Reading a table of outward shift of the neighbours, maximum shift of a host atom and defect formation energy for point defects in crystals that contain indium

Each row of the table is one of 12 point defects in crystals that contain indium, and the columns give the outward shift of the neighbours, maximum shift of a host atom and defect formation energy. These values were obtained by calculation with PET-OMAD-S in UPET.

| crystal | crystal structure | defect | mean outward shift of neighbours (Å) | max. shift of a host atom (Å) | defect formation energy (eV) |
|---|---|---|---|---|---|
| In3SbAs2 | I-4m2 | As vacancy, cell of 29 atoms | -0.35 | 0.47 | 2.29 |
| In2CdSnO4 | Pmm2 | In-on-Sn antisite, cell of 32 atoms | 0.07 | 0.07 | 0.05 |
| In3Bi2Sb | Pmm2 | In vacancy (site 3 of 4), cell of 23 atoms | -0.07 | 0.27 | 0.58 |
| Al3In3Sb4P2 | P3m1 | Al-on-In antisite (site 1 of 3), cell of 36 atoms | -0.14 | 0.18 | -0.23 |
| Lu3In2N5 | C2/m | N vacancy (site 3 of 3), cell of 29 atoms | -0.03 | 0.15 | 1.25 |
| YIn3 | Cu3Au type | Y-on-In antisite, cell of 32 atoms | 0.02 | 0.13 | 2.16 |
| In2Bi | P6_3/mmc | Bi vacancy, cell of 35 atoms | -0.05 | 0.27 | 0.71 |
| AlInCu2O4 | P2/m | Cu vacancy (site 2 of 2), cell of 31 atoms | 0.09 | 0.10 | 1.14 |
| Sc3Ga2InN6 | Cm | In-on-Sc antisite (site 2 of 3), cell of 24 atoms | 0.05 | 0.07 | 4.75 |
| RbIn6Au4 | P-6m2 | In vacancy (11-fold site), cell of 32 atoms | -0.05 | 0.18 | 1.09 |
| Mg5In | P-62m | Mg vacancy (next to 3 In and 9 Mg), cell of 35 atoms | -0.04 | 0.12 | 0.48 |
| In4SbAsP2 | Pmm2 | As-on-P antisite, cell of 32 atoms | 0.07 | 0.08 | -0.04 |

For outward shift of the neighbours, the table runs from -0.35 Å for the As vacancy in In3SbAs2 up to 0.09 Å for the Cu vacancy in AlInCu2O4. As a rough rule, crystals with a larger outward shift of the neighbours tend to have a smaller maximum shift of a host atom. The trend breaks for the Cu vacancy in AlInCu2O4 and the In-on-Sc antisite in Sc3Ga2InN6: the Cu vacancy in AlInCu2O4 has a larger outward shift of the neighbours (0.09 Å, against 0.05 Å for the In-on-Sc antisite in Sc3Ga2InN6), but the maximum shift of a host atom of the Cu vacancy in AlInCu2O4 is larger, at 0.10 Å against 0.07 Å. Averaged over the 4 crystals that contain antimony, the outward shift of the neighbours is -0.12 Å, compared with 0.01 Å for the remaining crystals.

The defect energies are for neutral defects, with atoms exchanged with the pure elements.